## Maximum shift of a host atom, defect formation energy and gap between filled and empty levels, computed for oxygen vacancies in crystals that contain oxygen

VASP calculations with PBEsol supplied the maximum shift of a host atom, defect formation energy and gap between filled and empty levels of the 17 oxygen vacancies in crystals that contain oxygen tabulated below.

```
crystal    crystal structure                                               defect  max. shift of a host atom (Å)  defect formation energy (eV)  gap between filled and empty levels (eV)
TeO2                P4_12_12                          O vacancy, cell of 23 atoms                           0.26                           2.7                                      1.45
MgSO4                   Cmcm            O vacancy (3-fold site), cell of 35 atoms                           0.21                           3.6                                      4.77
Mg3Zn5O8                  Pm            O vacancy (site 4 of 8), cell of 31 atoms                           0.27                           3.9                                      1.56
ScInCu2O4              P-3m1            O vacancy (site 2 of 2), cell of 31 atoms                           0.32                           4.0                                      1.44
SiGe2SnO8               Cmmm  O vacancy (next to 2 Ge and 1 Sn), cell of 23 atoms                           0.70                           4.0                                      2.10
HfGeSn2O8               Immm  O vacancy (next to 1 Ge and 2 Sn), cell of 23 atoms                           0.19                           4.0                                      0.75
AlGa3O6                   Cm            O vacancy (site 2 of 6), cell of 29 atoms                           0.25                           4.2                                      2.77
MgZnO2                  Ima2  O vacancy (next to 1 Mg and 3 Zn), cell of 31 atoms                           0.26                           4.3                                      1.42
Hf2SiSnO8               Immm  O vacancy (next to 2 Hf and 1 Sn), cell of 35 atoms                           0.48                           4.4                                      1.85
BPO4                     I-4                          O vacancy, cell of 29 atoms                           0.53                           4.6                                      6.36
AlGaO3                    Cm            O vacancy (site 5 of 6), cell of 29 atoms                           0.42                           4.9                                      2.75
SiO2                    C2/c            O vacancy (site 5 of 5), cell of 23 atoms                           0.43                           5.5                                      5.39
KNbO3                   Amm2            O vacancy (5-fold site), cell of 29 atoms                           0.15                           5.5                                      0.00
CaWO4                 I4_1/a                          O vacancy, cell of 23 atoms                           0.19                           5.5                                      1.27
Ti3Zn2O8                R-3m            O vacancy (4-fold site), cell of 25 atoms                           0.37                           5.6                                      0.86
Sc2Si2O7                C2/m            O vacancy (site 3 of 3), cell of 32 atoms                           0.22                           5.9                                      2.45
Mg2ZnO3                P-3m1           O vacancy (next to 6 Mg), cell of 23 atoms                           0.01                           6.8                                      1.04
```

In this set the defect formation energy is highest for the O vacancy in Mg2ZnO3 (6.8 eV) and lowest for the O vacancy in TeO2 (2.7 eV). In this set, the defect formation energy does not follow the gap between filled and empty levels in any recognizable way. The defects are neutral, and their energies are for atoms exchanged with the pure elements.